For 7 crystals of three elements, the table lists the volume per atom, minimum direct gap and maximum zone-centre phonon frequency without LO shift as computed with HSEsol. I ran all calculations in the unnamed code.

| crystal | volume per atom (Å³) | minimum direct gap (eV) | max. phonon at Γ, no LO shift (cm⁻¹) |
|---|---|---|---|
| LaLuSe3 (Pnma) | 26.687 | 2.76 | 211.65 |
| MgCdS2 (P4/mmm) | 18.591 | 2.48 | 282.60 |
| SrNiCl6 (R-3m) | 24.196 | 1.33 | 374.10 |
| InAgO2 (R-3m) | 14.346 | 2.61 | 637.94 |
| LaLuO3 (Pnma) | 14.304 | 6.38 | 647.01 |
| AlCuO2 (P6_3/mmc) | 9.730 | 3.87 | 886.67 |
| ZrSiO4 (I4_1/amd) | 10.695 | 6.86 | 1037.20 |

ZrSiO4 shows the highest maximum zone-centre phonon frequency without LO shift in the table, 1037.20 cm⁻¹, while LaLuSe3 shows the lowest, 211.65 cm⁻¹. Across the table, the maximum zone-centre phonon frequency without LO shift and the volume per atom broadly move in opposite directions. An exception is found for SrNiCl6 and MgCdS2: the maximum zone-centre phonon frequency without LO shift of SrNiCl6 is higher (374.10 cm⁻¹ against 282.60 cm⁻¹), yet its volume per atom is larger (24.196 Å³ against 18.591 Å³). I find a mean maximum zone-centre phonon frequency without LO shift of 802.21 cm⁻¹ for the 4 crystals that contain oxygen, and of 289.45 cm⁻¹ for all others.